Calculations with PBEsol, performed in the unnamed plane-wave code, provide the static permittivity, transverse speed of sound and bulk modulus of 13 crystals that contain indium, which are shown in the table.

| crystal | structure | static relative permittivity | transverse speed of sound (km/s) | bulk modulus (GPa) |
|---|---|---|---|---|
| ZrIn2F6 | C2/m | 24 | 1.322 | 15 |
| RbInS2 | I4/mcm | 9 | 1.863 | 25 |
| Al2In3P5 | Imm2 | 12 | 3.061 | 75 |
| AlInP2 | P3m1 | 12 | 3.158 | 76 |
| Al4GaInAs2P4 | C2 | 12 | 3.403 | 78 |
| AlGaInP3 | Imm2 | 12 | 3.302 | 79 |
| Al3InS6 | R3 | 17 | 3.593 | 96 |
| Mg2GaIn3O8 | R-3m | 10 | 3.307 | 146 |
| ScZn2Al2InO8 | C2/m | 12 | 3.960 | 171 |
| ScAl2InO6 | Cm | 20 | 2.946 | 174 |
| YSc2In2N5 | R3m | 46 | 4.076 | 189 |
| Sc2AlIn2N5 | C2/m | 46 | 4.506 | 201 |
| Sc4InN5 | R-3m | 49 | 5.130 | 207 |

As a rule, though not without exceptions, the crystals whose transverse speed of sound is higher are also those whose bulk modulus is higher. Not every pair follows this rule. With 3.403 km/s against 2.946 km/s, Al4GaInAs2P4 has a higher transverse speed of sound than ScAl2InO6, but its bulk modulus is lower: 78 GPa compared with 174 GPa.

Whether all of these crystals can be prepared is not something calculations of this kind can show. Some of them have so far been described only in theory.